Computed work function and net spin moment per atom for films with (11-20) faces

The values in the table are the work function and net spin moment per atom of 9 films with (11-20) faces, each calculated with PBE in GPAW 26.7.0. The calculations started from structures that had already been relaxed with PBEsol.

| crystal | crystal structure | film | work function (eV) | net moment per atom (μB) |
|---|---|---|---|---|
| Fe2TeSe(11-20) | P-6m2 | 3.9 Å | 4.2 | 0.763 |
| CrPtTe2(11-20) | P-3m1 | 8.4 Å | 4.6 | 0.756 |
| FeCo3Pd2(11-20) | – | 8 Å, Fe at the surface | 4.0 | 1.516 |
| CoRh(11-20) | R-3m | 5.2 Å | 4.5 | 1.397 |
| VTl2CS(11-20) | P-6m2 | 6.9 Å | 3.4 | 0.182 |
| MnHgTe2(11-20) | R3m | 6.8 Å | 4.4 | 1.239 |
| FeCo(11-20) | WC type | 7.3 Å | 3.4 | 2.242 |
| CoPd(11-20) | – | 8 Å, Pd at the surface | 4.6 | 1.119 |
| CoCu(11-20) | WC type | 3.7 Å | 3.7 | 0.938 |

No crystal in the table exceeded the net spin moment per atom of FeCo(11-20), which came to 2.242 μB, and none fell below the 0.182 μB of VTl2CS(11-20). Knowing the net spin moment per atom of a crystal here said little about its work function. The 5 crystals that contain cobalt had a mean net spin moment per atom of 1.442 μB, the rest one of 0.735 μB.